Density of states near the Fermi level, work function, surface energy and mean nearest-neighbour distance of films with (11-20) faces: calculated values

Using VASP 6.6.1 with PBEsol, I calculated the density of states near the Fermi level, work function, surface energy and mean nearest-neighbour distance of 12 films with (11-20) faces, and these are the values.

```
crystal            crystal structure   film  DOS within 0.2 eV of the Fermi level (states/eV per atom)  work function (eV)  surface energy (J/m²)  mean nearest-neighbour distance (Å)
In2TeSe(11-20)                  R-3m  8.5 Å                                                      0.265               4.251                   0.35                                 2.85
ScB2(11-20)                   P6/mmm  7.8 Å                                                      0.355               3.730                   3.25                                 1.96
LiMoC2(11-20)                   R-3m  9.2 Å                                                      0.381               4.601                   1.29                                 2.00
Mg2ZnNiSn2(11-20)                R3m  8.7 Å                                                      0.509               4.113                   0.99                                 2.58
NiCuTeSe(11-20)                  R3m  7.3 Å                                                      0.529               4.770                   0.33                                 2.37
TaNbCN(11-20)                   R-3m  6.3 Å                                                      0.557               3.913                   3.01                                 2.09
InNi2AuBi(11-20)                P3m1  6.5 Å                                                      0.611               4.534                   1.05                                 2.59
NiCu3(11-20)                    R-3m  5.0 Å                                                      0.741               4.520                   2.15                                 2.41
ZrWC2(11-20)                   P-6m2  4.6 Å                                                      0.805               3.663                   2.76                                 2.08
La2CCl(11-20)                   R-3m  5.7 Å                                                      0.901               2.500                   1.11                                 2.57
CoAg2Sn2(11-20)                P-6m2  4.4 Å                                                      0.922               4.402                   1.01                                 2.64
PtIr(11-20)                     R-3m  5.5 Å                                                      1.765               5.370                   2.73                                 2.57
```

There is no clear pattern connecting the density of states near the Fermi level with the mean nearest-neighbour distance in these data. For Mg2ZnNiSn2(11-20) the mean nearest-neighbour distance is 2.58 Å and the density of states near the Fermi level 0.509 states/eV per atom. For PtIr(11-20) the mean nearest-neighbour distance is similar at 2.57 Å, but the density of states near the Fermi level is clearly different at 1.765 states/eV per atom.